Computed mean nearest-neighbour distance, density and band gap of selected crystals that contain caesium

This table holds calculated mean nearest-neighbour distance, density and band gap for 9 crystals that contain caesium. The calculations were done in GPAW at the LDA level. With LDA, calculated band gaps usually come out smaller than the measured values.

| crystal | structure | mean nearest-neighbour distance (Å) | density (g/cm³) | band gap (eV) |
|---|---|---|---|---|
| CsK2 | P6_3/mmc | 4.46 | 1.583 | 0.0 |
| Cs4Ba5Na3 | Amm2 | 4.08 | 2.960 | 0.0 |
| CsSbO3 | cubic perovskite | 2.21 | 7.404 | 0.0 |
| Cs2Ge2I3Br3 | Cm | 2.91 | 4.860 | 0.2 |
| CsTlCl3 | Fm-3m | 2.84 | 4.709 | 0.4 |
| CsBiSe2 | R-3m | 3.07 | 6.497 | 1.0 |
| Cs2AgBiCl6 | Fm-3m | 2.81 | 4.584 | 1.4 |
| Cs2NbSbO6 | Fm-3m | 2.19 | 7.176 | 1.6 |
| CsCl | CsCl type | 3.44 | 4.479 | 5.0 |

If one sorts the crystals by mean nearest-neighbour distance, the density mostly moves the other way: a larger mean nearest-neighbour distance tends to come with a lower density. One exception is CsBiSe2. Its mean nearest-neighbour distance is larger than that of Cs2AgBiCl6 (3.07 Å against 2.81 Å), and still its density, at 6.497 g/cm³, is higher than that of Cs2AgBiCl6, at 4.584 g/cm³. The highest density in the table belongs to CsSbO3, at 7.404 g/cm³. The lowest belongs to CsK2, at 1.583 g/cm³.